**Calculated minimum direct gap and formation energy of crystals that contain hafnium**

Using VASP 6.6.1 with PBE, minimum direct gap and formation energy were computed for 9 crystals that contain hafnium, and these values make up the table below. Unlike the other columns, the mean atomic mass comes from the chemical formula, not from the calculations.

| crystal | minimum direct gap (eV) | mean atomic mass (u) | formation energy (eV/atom) |
|---|---|---|---|
| HfGe2SnO8 (I-4) | 2.103 | 47.5 | -2.06 |
| LiScZrHfO6 (I-4) | 3.138 | 41.8 | -3.06 |
| Cs2HfI3Cl3 (R3m) | 2.681 | 103.5 | -1.72 |
| HfTi3O8 (C222) | 2.258 | 37.5 | -3.18 |
| Zr3HfO8 (P1) | 3.735 | 48.3 | -3.49 |
| Lu4HfSe4O4 (C2/m) | 1.033 | 96.8 | -2.72 |
| HfMoPbO6 (F-43m) | 1.348 | 64.2 | -2.27 |
| HfSe2O6 (P2_1/c) | 4.224 | 48.0 | -1.73 |
| Zr2HfSiO8 (Cmm2) | 2.552 | 43.1 | -3.15 |

The minimum direct gap ranges from 1.033 eV for Lu4HfSe4O4 up to 4.224 eV for HfSe2O6. Comparing mean atomic mass with minimum direct gap row by row, no consistent pattern appears.

Keep in mind that some of these crystals exist only on paper, and calculations like these do not tell us whether all of them can be made.